### Crystals of space group P4mm that contain oxygen compared by formation energy, density and lattice parameter a

The table below lists the formation energy, density and lattice parameter a of 11 crystals of space group P4mm that contain oxygen, all calculated with rev-vdW-DF2 in VASP.

```
crystal,formation energy (eV/atom),density (g/cm³),a (Å)
BaSnO2,-2.08,6.47,4.32
LiSbO2,-1.66,4.57,3.79
LiBiO2,-1.58,7.29,3.95
LiPO2,-1.49,2.62,3.38
LiAsO2,-1.45,3.87,3.65
Ge3Sn5O8,-1.35,5.90,3.76
ZnCuSn2O4,-1.11,5.37,3.86
CdGe2SnO4,-1.07,6.03,3.26
Zn2CdPbO4,-1.04,6.96,4.01
CdGeO2,-0.97,6.27,3.81
CdCu2Ge3O6,-0.89,5.60,3.79
```

- A larger lattice parameter a mostly goes with a higher density here, although the trend is not strict.
- LiSbO2 goes against this: its lattice parameter a is larger than that of CdGe2SnO4 (3.79 Å against 3.26 Å), yet its density is lower (4.57 g/cm³ against 6.03 g/cm³).
- BaSnO2 is a further exception. Its lattice parameter a is larger than that of LiBiO2 (4.32 Å against 3.95 Å), yet its density is lower than that of LiBiO2 (6.47 g/cm³ against 7.29 g/cm³).
- No crystal here goes above the lattice parameter a of BaSnO2, which is 4.32 Å, or below that of CdGe2SnO4, which is 3.26 Å.
- The series LiPO2 3.38 Å, LiAsO2 3.65 Å, LiSbO2 3.79 Å, LiBiO2 3.95 Å changes only one element, each time to the next one down the group, and the lattice parameter a goes up every time.